Crystals that contain germanium, calculated density, formation energy, mean nearest-neighbour distance and net spin moment per atom

For 13 crystals that contain germanium, the density, formation energy, mean nearest-neighbour distance and net spin moment per atom were calculated with PBE. The calculations were run in the unnamed code, and the results are collected in the table.

```
crystal	density (g/cm³)	formation energy (eV/atom)	mean nearest-neighbour distance (Å)	net moment per atom (μB)
GdGeSn (I-4m2)	7.4	-0.4603	2.8316	2.34
Mn2HgGe (Pmmm)	10.1	0.2129	2.6805	1.49
FeGe3Te2SeS (Pm)	5.3	-0.0312	2.6152	0.50
Cr3Fe3Ge2 (P-6m2)	8.1	0.0161	2.4925	0.74
TiCoGe (P31m)	7.2	-0.5944	2.4687	0.10
Ti3Co3SiGe2 (P-62m)	6.8	-0.6720	2.4483	0.09
Ti3Co3SiGe2 (P-6)	6.7	-0.6561	2.4222	0.06
Co2Pt2SiGe (Pm)	12.7	-0.3532	2.3760	0.19
Co3PdSiGe (Pm)	8.7	-0.2682	2.3626	0.31
Co2Pd2SiGe (Pm)	9.1	-0.3671	2.3536	0.19
V2CoNiSiGe (I2_12_12_1)	6.4	-0.3692	2.3487	0.14
Co3NiSiGe (Pm)	8.3	-0.3102	2.3436	0.29
Mn2SiGe (P2_1)	7.1	-0.2678	2.3272	0.50
```

Of all crystals in the table, Ti3Co3SiGe2 (P-6) has the smallest net spin moment per atom (0.06 μB) and GdGeSn the largest (2.34 μB). When the crystals are compared by formation energy, those with the higher values are mostly found to have a larger net spin moment per atom too. Co3PdSiGe and GdGeSn go against this. Although the formation energy of Co3PdSiGe (−0.2682 eV/atom) is higher than that of GdGeSn (−0.4603 eV/atom), a smaller net spin moment per atom is obtained for Co3PdSiGe: 0.31 μB against 2.34 μB. Calculations like these leave open whether all listed crystals can be made, since some of them exist only on paper.